For 6 crystals of space group F-43m, the table reports density, density of states near the Fermi level and formation energy as obtained from calculations with mBEEF. These calculations were carried out in VASP. The mean atomic mass is included for reference. It is obtained from the formula rather than computed.

| crystal | density (g/cm³) | DOS within 0.2 eV of the Fermi level (states/eV per atom) | mean atomic mass (u) | formation energy (eV/atom) |
|---|---|---|---|---|
| HfInIrRu | 15.0 | 0.10 | 146.65 | -0.6815 |
| HfTlIrRu | 16.9 | 0.15 | 169.04 | -0.3320 |
| NbVMo2 | 9.1 | 0.69 | 83.94 | -0.0948 |
| NbWMo2 | 12.3 | 0.48 | 117.16 | -0.0787 |
| TiNbMo2 | 8.7 | 1.03 | 83.17 | -0.0587 |
| NbRuMo2 | 10.4 | 0.89 | 96.47 | -0.0576 |

Crystals with a higher formation energy tend to have a higher density of states near the Fermi level. A counterexample is found in NbWMo2 and NbVMo2. With -0.0787 eV/atom against -0.0948 eV/atom, NbWMo2 has the higher formation energy. With 0.48 states/eV per atom against 0.69 states/eV per atom, its density of states near the Fermi level is still lower than that of NbVMo2. Averaged over the 3 crystals that contain ruthenium, the density of states near the Fermi level is 0.38 states/eV per atom. For the rest of the table the mean is 0.73 states/eV per atom.